Density, minimum optical phonon frequency and maximum zone-centre phonon frequency without LO shift of crystals of two elements from calculation

The table lists the density, minimum optical phonon frequency and maximum zone-centre phonon frequency without LO shift of 9 crystals of two elements, calculated with PBE+D3(BJ) in CP2K 2026.2.

```
crystal            density (g/cm³)  min. optical phonon at Γ (cm⁻¹)  max. phonon at Γ, no LO shift (cm⁻¹)
SiS2 (P4_2/nmc)              2.515                            51.68                                 650.6
SnS2 (P4_2/nmc)              3.999                            44.96                                 370.1
Ba3Si2 (P4_32_12)            4.734                            34.48                                 343.4
GeSn (Pmma)                  5.405                            44.55                                 224.8
LiCd2 (P6/mmm)               6.397                           -32.72                                 218.3
CeO2 (fluorite)              7.077                           297.51                                 408.7
CuSn4 (Ccce)                 7.437                           -62.33                                 153.3
Ag2Pb3 (P-3m1)              10.490                            42.53                                 104.4
SrAu2 (P6/mmm)              10.702                            51.58                                 127.8
```

SrAu2 has the highest density in the table, and SiS2 has the lowest density. The maximum zone-centre phonon frequency without LO shift mostly decreases as the density increases. CeO2 departs from this trend. Its density is higher than that of Ba3Si2 (7.077 g/cm³ against 4.734 g/cm³), yet its maximum zone-centre phonon frequency without LO shift is higher (408.7 cm⁻¹ against 343.4 cm⁻¹). In the table, imaginary phonon frequencies are listed as negative values. Their presence shows that the structure is unstable in the given form.